Copper-doped crystals: substitution energy and change in volume per atom

We calculated the substitution energy and change in volume per atom of 11 copper-doped crystals with HSE06, using the unnamed code, and collect the values below.

<table>
<tr><th>crystal</th><th>crystal structure</th><th>defect</th><th>substitution energy (eV)</th><th>change in volume (%)</th></tr>
<tr><td>Pt5Rh</td><td>P4/mmm</td><td>Cu-doped, cell of 54 atoms</td><td>−0.52</td><td>−0.39</td></tr>
<tr><td>TiCo2</td><td>cubic Laves</td><td>Cu-doped, cell of 24 atoms</td><td>−0.13</td><td>1.07</td></tr>
<tr><td>Ag</td><td>P6_3/mmc</td><td>Cu-doped, cell of 36 atoms</td><td>0.29</td><td>−0.81</td></tr>
<tr><td>BeCdGe2P4</td><td>I-4</td><td>Cu-doped, cell of 40 atoms</td><td>0.72</td><td>−1.91</td></tr>
<tr><td>Ba3Al3Ga2</td><td>P6_3/mmc</td><td>Cu-doped, cell of 32 atoms</td><td>0.96</td><td>−0.27</td></tr>
<tr><td>Pd2Si</td><td>P-62m</td><td>Cu-doped, cell of 27 atoms</td><td>1.09</td><td>−0.63</td></tr>
<tr><td>Ir3W</td><td>P6_3/mmc</td><td>Cu-doped, cell of 24 atoms</td><td>1.25</td><td>−0.39</td></tr>
<tr><td>MoN</td><td>P6_3mc</td><td>Cu-doped, cell of 32 atoms</td><td>2.62</td><td>0.04</td></tr>
<tr><td>NbN</td><td>WC type</td><td>Cu-doped, cell of 36 atoms</td><td>4.50</td><td>−0.49</td></tr>
<tr><td>BaMgF4</td><td>Cmc2_1</td><td>Cu-doped, cell of 24 atoms</td><td>5.47</td><td>0.12</td></tr>
<tr><td>CaF2</td><td>fluorite</td><td>Cu-doped, cell of 24 atoms</td><td>7.57</td><td>−1.18</td></tr>
</table>

Of all entries, Cu-doped CaF2 has the highest substitution energy, 7.57 eV, and Cu-doped Pt5Rh the lowest, −0.52 eV. Across the table, the change in volume per atom and the substitution energy vary without a clear connection.